**Computed maximum atomic spin moment and formation energy of crystals of space group P6_3/mmc**

Below are maximum atomic spin moment and formation energy of 7 crystals of space group P6_3/mmc. They come from PBE+U calculations run in VASP. Unlike the other columns, the mean atomic mass follows from the formula and was not calculated.

```
crystal      mean atomic mass (u)  max. spin moment of an atom (μB)  formation energy (eV/atom)
Gd3Al3SiB2                  66.93                              6.94                       -0.36
GdZnGe                      98.42                              6.93                       -0.65
EuGaRh2                    106.88                              6.72                       -0.59
Ba3Eu3Bi2C2                130.99                              6.66                       -0.19
Ba3MnRu2O9                  54.20                              4.48                       -2.38
Zn2CrInO5                   41.95                              3.03                       -1.91
Ba3VRu2O9                   53.94                              1.36                       -2.47
```

On the whole, the formation energy follows the mean atomic mass upward. GdZnGe and Gd3Al3SiB2 go against the tendency. The mean atomic mass is higher for GdZnGe, at 98.42 u against 66.93 u. Its formation energy is still lower, at -0.65 eV/atom against -0.36 eV/atom. Averaged over the 3 crystals that contain oxygen, the formation energy is -2.25 eV/atom. The remaining crystals give -0.45 eV/atom.